For 10 crystals of two elements, we calculated the minimum direct gap and formation energy with RPBE+D3 as implemented in VASP.

```json
[
  {"crystal": "GaAs (zinc blende)", "minimum direct gap (eV)": 0.38, "formation energy (eV/atom)": -0.37},
  {"crystal": "GaN (zinc blende)", "minimum direct gap (eV)": 1.65, "formation energy (eV/atom)": -0.44},
  {"crystal": "GaP (zinc blende)", "minimum direct gap (eV)": 1.81, "formation energy (eV/atom)": -0.45},
  {"crystal": "Li3Sb (P6_3/mmc)", "minimum direct gap (eV)": 2.04, "formation energy (eV/atom)": -0.63},
  {"crystal": "SnO2 (P6_222)", "minimum direct gap (eV)": 1.90, "formation energy (eV/atom)": -1.18},
  {"crystal": "SnO2 (C222_1)", "minimum direct gap (eV)": 2.08, "formation energy (eV/atom)": -1.21},
  {"crystal": "SnO2 (P3_221)", "minimum direct gap (eV)": 1.88, "formation energy (eV/atom)": -1.28},
  {"crystal": "In2O3 (R3m)", "minimum direct gap (eV)": 0.80, "formation energy (eV/atom)": -1.44},
  {"crystal": "In2O3 (R-3)", "minimum direct gap (eV)": 1.13, "formation energy (eV/atom)": -1.45},
  {"crystal": "In2O3 (R-3c)", "minimum direct gap (eV)": 1.08, "formation energy (eV/atom)": -1.51}
]
```

The highest formation energy in the table belongs to GaAs, at -0.37 eV/atom, and the lowest formation energy to In2O3 (R-3c), at -1.51 eV/atom. For these crystals, knowing the formation energy says little about the minimum direct gap. Separating the 6 crystals that contain oxygen from the rest gives mean formation energy values of -1.34 eV/atom and -0.47 eV/atom, respectively. The formation energy does not change in one direction along the series GaN -0.44 eV/atom, GaP -0.45 eV/atom, GaAs -0.37 eV/atom, in which a single element moves down its group.